**Formation energy, longitudinal speed of sound, transverse speed of sound and volume per atom for a set of crystals of space group Imm2**

We calculated the formation energy, longitudinal speed of sound, transverse speed of sound and volume per atom of 18 crystals of space group Imm2 with SevenNet-l3i5. The calculations used SevenNet. The table gives the results.

```
crystal       formation energy (eV/atom)  longitudinal speed of sound (km/s)  transverse speed of sound (km/s)  volume per atom (Å³)
Cd7Te2Se2S3                      -0.5729                                3.50                               1.6                29.846
In3As2P                          -0.2408                                4.05                               2.2                28.591
CdHg4S5                          -0.2396                                3.24                               1.5                26.956
Ga4InAs5                         -0.3206                                4.29                               2.4                24.903
Al2Ga3AsP4                       -0.4981                                5.94                               3.3                21.277
AlIn2P2N                         -0.2431                                5.15                               2.5                19.992
Ag2Au6Sn                         -0.0392                                2.73                               0.6                18.772
TaNbP2                           -0.9734                                6.20                               3.4                16.051
Zn3Sn2O5                         -1.1782                                3.86                               1.3                15.034
TiMoP2                           -0.9666                                6.73                               3.5                14.864
Pd3Rh5W                          -0.0731                                5.14                               2.4                14.824
Ta4Si7Ge                         -0.3550                                6.16                               3.0                14.700
SrCaZr2O6                        -3.2289                                7.14                               3.9                13.962
Si3GeC2                           0.0814                                7.64                               4.4                13.653
HfGa2Cu2SnO8                     -1.6043                                5.24                               2.0                11.945
Hf2SiSnO8                        -2.7191                                6.55                               3.5                11.483
NbIr2RuO8                        -1.2772                                6.08                               2.7                11.264
SiGeSnPbO8                       -1.5357                                6.55                               3.6                11.085
```

For transverse speed of sound, Si3GeC2 stands at the top with 4.4 km/s. Ag2Au6Sn stands at the bottom with 0.6 km/s. In most cases, a higher longitudinal speed of sound goes with a higher transverse speed of sound. Compare HfGa2Cu2SnO8 with Ga4InAs5. The longitudinal speed of sound of HfGa2Cu2SnO8 is higher, at 5.24 km/s against 4.29 km/s. But its transverse speed of sound is lower, at 2.0 km/s against 2.4 km/s. The mean transverse speed of sound is 3.6 km/s among the 4 crystals that contain silicon and 2.4 km/s among the remaining ones.